We calculated the minimum direct gap, electron affinity and ionisation energy of 15 films with (11-20) faces with PBEsol, using CP2K 2026.2, and list them in the following table. Crystal structures were taken from earlier PBE relaxations.

```
crystal            crystal structure             film  minimum direct gap (eV)  electron affinity (eV)  ionisation energy (eV)
LiBiO3(11-20)                   R-3c            5.5 Å                    0.360                   6.828                   7.188
InBP2(11-20)                    P3m1            7.3 Å                    0.975                   4.404                   4.977
Ga2InBiAs2(11-20)               P3m1            6.4 Å                    0.264                   4.373                   4.637
CdHgTeS(11-20)                  P3m1            8.9 Å                    1.039                   4.282                   5.321
AlAgO2(11-20)                   R-3m            5.8 Å                    1.383                   4.142                   5.524
Ga3AlN4(11-20)                  P3m1            6.4 Å                    1.894                   4.072                   5.966
AlGa4Sb5(11-20)                  R3m            8.8 Å                    0.886                   4.043                   4.600
Ge3Sn(11-20)                     R3m  8.5 Å, H-capped                    0.735                   3.850                   4.458
ScAlGaN3(11-20)                 P3m1            4.6 Å                    0.423                   3.747                   4.162
La2AgIrSb2(11-20)                R3m            7.1 Å                    0.471                   3.400                   3.711
AlN(11-20)                  wurtzite           11.0 Å                    2.899                   3.014                   5.913
Si2Ge3Sn(11-20)                 P3m1  4.1 Å, H-capped                    1.974                   2.780                   4.723
YAlO3(11-20)                    R-3c            8.0 Å                    3.802                   2.680                   6.470
SrSnSe2(11-20)                  R-3m            4.4 Å                    2.020                   2.474                   4.493
LiCuHBr(11-20)                   R3m            3.8 Å                    3.016                   2.473                   5.330
```

- LiBiO3(11-20) has the largest electron affinity (6.828 eV) and LiCuHBr(11-20) the smallest electron affinity (2.473 eV).
- A larger minimum direct gap mostly goes with a smaller electron affinity, though not in every case.
- The trend does not hold for CdHgTeS(11-20) and ScAlGaN3(11-20), among others: CdHgTeS(11-20) has the larger minimum direct gap of the two (1.039 eV against 0.423 eV) but a larger electron affinity (4.282 eV against 3.747 eV).
- AlAgO2(11-20) and La2AgIrSb2(11-20) likewise deviate from the trend. With 1.383 eV, the minimum direct gap of AlAgO2(11-20) is larger than the 0.471 eV of La2AgIrSb2(11-20), but the electron affinity of AlAgO2(11-20) is larger: 4.142 eV against 3.400 eV.